For 8 crystals that contain indium, the minimum direct gaps were calculated with HSE06@PBE, using GPAW 26.7.0, and the results are collected in the table. Structural relaxation was not part of these runs. It had been done before, with PBEsol. Mean atomic masses were worked out from the formulas and do not depend on the method of calculation.

\begin{tabular}{lrrr}
\hline
crystal & structure & mean atomic mass (u) & minimum direct gap (eV) \\
\hline
Ba2InSbSe5 & Cmc2\_1 & 100.68 & 2.0 \\
In2BrCl & R-3m & 86.25 & 1.5 \\
Al3InSb4 & P-43m & 85.35 & 1.5 \\
In2S3 & P6\_1 & 65.16 & 2.7 \\
Ga5In3P8 & Pm & 58.80 & 1.9 \\
AlGa2InP4 & I-42m & 50.64 & 2.3 \\
NbInO4 & Cmmm & 45.29 & 4.1 \\
MgGaInO4 & Imma & 38.98 & 3.8 \\
\hline
\end{tabular}

In most pairs of crystals, the one with the higher mean atomic mass has the smaller minimum direct gap. Ba2InSbSe5 and Al3InSb4 go against this tendency: Ba2InSbSe5 has the higher mean atomic mass (100.68 u against 85.35 u), yet its minimum direct gap is larger, 2.0 eV against 1.5 eV.

The calculations describe each crystal as given, but they do not tell whether all of them can be made. Some of them exist only on paper.